## Calculated values of densities of states near the Fermi level across crystals of space group P2_13

We compute the densities of states near the Fermi level of 12 crystals of space group P2_13 with PBEsol, using SIESTA, and collect the results in the table below. Unlike the other columns, the mean atomic mass is not a calculated result. It follows from the formula alone.

```
crystal  DOS within 0.2 eV of the Fermi level (states/eV per atom)  mean atomic mass (u)
PtSi                                                         0.250                111.58
PdSi                                                         0.297                 67.25
PtGe                                                         0.305                133.86
PdGe                                                         0.316                 89.53
NiSi                                                         0.330                 43.39
NiGe                                                         0.398                 65.66
WGe                                                          0.608                128.24
MoGe                                                         0.720                 84.29
AlCo                                                         0.801                 42.96
CrGe                                                         0.898                 62.31
MnGa                                                         0.920                 62.33
CrSi                                                         1.036                 40.04
```

A higher mean atomic mass mostly goes with a lower density of states near the Fermi level in this set. WGe and PdSi illustrate a departure: the mean atomic mass is 128.24 u for WGe and 67.25 u for PdSi, but the density of states near the Fermi level of WGe (0.608 states/eV per atom) is higher than that of PdSi (0.297 states/eV per atom). We find a further counterexample in MoGe and NiSi. With 84.29 u, MoGe has the higher mean atomic mass, while NiSi reaches 43.39 u. The density of states near the Fermi level of MoGe, however, is higher, at 0.720 states/eV per atom compared with 0.330 states/eV per atom for NiSi. Of all entries, CrSi shows the highest density of states near the Fermi level, at 1.036 states/eV per atom, while PtSi shows the lowest density of states near the Fermi level, at 0.250 states/eV per atom. With almost equal mean atomic mass, 43.39 u for NiSi and 42.96 u for AlCo, the two crystals still differ clearly in density of states near the Fermi level: 0.330 states/eV per atom against 0.801 states/eV per atom. The series CrGe 0.898 states/eV per atom, MoGe 0.720 states/eV per atom, WGe 0.608 states/eV per atom differs in one element only, taken down a group, and shows a density of states near the Fermi level that falls throughout.